### Point defects in crystals that contain nitrogen: calculated change in volume per atom and distance to the site's neighbours

Calculated with PET-OMAD-S in UPET, the change in volume per atom and distance to the site's neighbours of 8 point defects in crystals that contain nitrogen are collected in the table below.

| crystal | crystal structure | defect | change in volume (%) | mean distance to neighbours (Å) |
|---|---|---|---|---|
| Al5GaAs3P2N | Cm | Sn-doped, cell of 36 atoms | 2.31 | 2.574 |
| ZrHfCN | R3m | Se-doped, cell of 28 atoms | 4.78 | 2.519 |
| Y3Sc2InN6 | Pmm2 | 8.33% O | -0.41 | 2.392 |
| TaMoN2 | P-3m1 | S-doped, cell of 36 atoms | 2.49 | 2.344 |
| Zr2CN | R-3m | Hf-doped, cell of 28 atoms | -0.25 | 2.283 |
| NbN | NiAs type | 12.5% Ta | -0.02 | 2.183 |
| Al2GaInN4 | R3m | Sc-doped, cell of 32 atoms | -0.80 | 2.042 |
| InAlN2 | Cm | 16.7% Si | -1.11 | 1.806 |

Crystals with a larger change in volume per atom mostly have a larger distance to the site's neighbours as well, though not in every case. One exception: NbN with 12.5% Ta has the larger change in volume per atom (-0.02 % against -0.41 % for Y3Sc2InN6 with 8.33% O), yet its distance to the site's neighbours (2.183 Å) is smaller than that of Y3Sc2InN6 with 8.33% O (2.392 Å).

Of all entries, Se-doped ZrHfCN has the largest change in volume per atom at 4.78 %, while InAlN2 with 16.7% Si has the smallest at -1.11 %. For the 3 entries that contain indium, the mean change in volume per atom comes to -0.77 %. For the rest it is 1.86 %.